### Calculated lattice parameter b, formation energy and density for crystals of space group Pm that contain cobalt

For 7 crystals of space group Pm that contain cobalt, lattice parameter b, formation energy and density were computed using r2SCAN in the unnamed plane-wave code, and the results are collected below.

<table>
<tr><th>crystal</th><th>b (Å)</th><th>formation energy (eV/atom)</th><th>density (g/cm³)</th></tr>
<tr><td>Co3Ni5Si3Ge5</td><td>3.3348</td><td>-0.2884</td><td>7.56</td></tr>
<tr><td>Nb3Al5Co4</td><td>3.7969</td><td>-0.1874</td><td>6.49</td></tr>
<tr><td>CoPt5Si5Ge</td><td>3.3886</td><td>-0.5220</td><td>12.20</td></tr>
<tr><td>Ti4CoNi2IrSi4</td><td>3.6884</td><td>-0.8795</td><td>6.98</td></tr>
<tr><td>Co3Mo3Si2Sn2</td><td>3.5910</td><td>0.0160</td><td>8.28</td></tr>
<tr><td>Ti4CoPt3Si8</td><td>3.5493</td><td>-0.4814</td><td>7.28</td></tr>
<tr><td>Ti3Al5Co4</td><td>3.6279</td><td>-0.3106</td><td>5.34</td></tr>
</table>

The density mostly runs against the lattice parameter b here, with some exceptions. Compare Nb3Al5Co4 with Ti3Al5Co4. The lattice parameter b of Nb3Al5Co4 is 3.7969 Å, that of Ti3Al5Co4 3.6279 Å, and yet the density of Nb3Al5Co4 (6.49 g/cm³) is higher than that of Ti3Al5Co4 (5.34 g/cm³). The lattice parameter b ranges from 3.3348 Å for Co3Ni5Si3Ge5 to 3.7969 Å for Nb3Al5Co4.